**Mean nearest-neighbour distance, shear modulus and bulk modulus of crystals of space group C2/m**

Using UPET 0.3.1 with PET-OMat-S, we calculated the mean nearest-neighbour distance, shear modulus and bulk modulus for 14 crystals of space group C2/m. The table shows what came out.

| crystal | mean nearest-neighbour distance (Å) | shear modulus (GPa) | bulk modulus (GPa) |
|---|---|---|---|
| GeSn | 2.767 | 17.5 | 48 |
| Pb6SeS5 | 2.997 | 25.3 | 49 |
| Al3In5P8 | 2.570 | 20.2 | 65 |
| CaBe2AsP | 2.395 | 49.5 | 74 |
| Cd4Pt3 | 2.739 | 20.2 | 77 |
| CaLaPd4Ge4 | 2.681 | 29.8 | 90 |
| Sr4MnPdO6 | 2.200 | 52.6 | 94 |
| CaZrCo4Si4 | 2.382 | 90.5 | 147 |
| Fe6Co4NiPt | 2.465 | 54.3 | 170 |
| Fe4Ni3Pt | 2.519 | 89.4 | 172 |
| W3MoSi8 | 2.608 | 158.8 | 212 |
| Zr2Hf3C5 | 2.327 | 162.3 | 230 |
| HfW5N6 | 2.092 | 114.8 | 247 |
| ZrNbN2 | 2.229 | 102.3 | 257 |

Crystals with a higher bulk modulus mostly have a smaller mean nearest-neighbour distance. W3MoSi8 and CaBe2AsP go against this. Although W3MoSi8 has the higher bulk modulus of the two, 212 GPa against 74 GPa, its mean nearest-neighbour distance is larger, 2.608 Å against 2.395 Å. The largest mean nearest-neighbour distance belongs to Pb6SeS5 (2.997 Å). The smallest mean nearest-neighbour distance belongs to HfW5N6 (2.092 Å).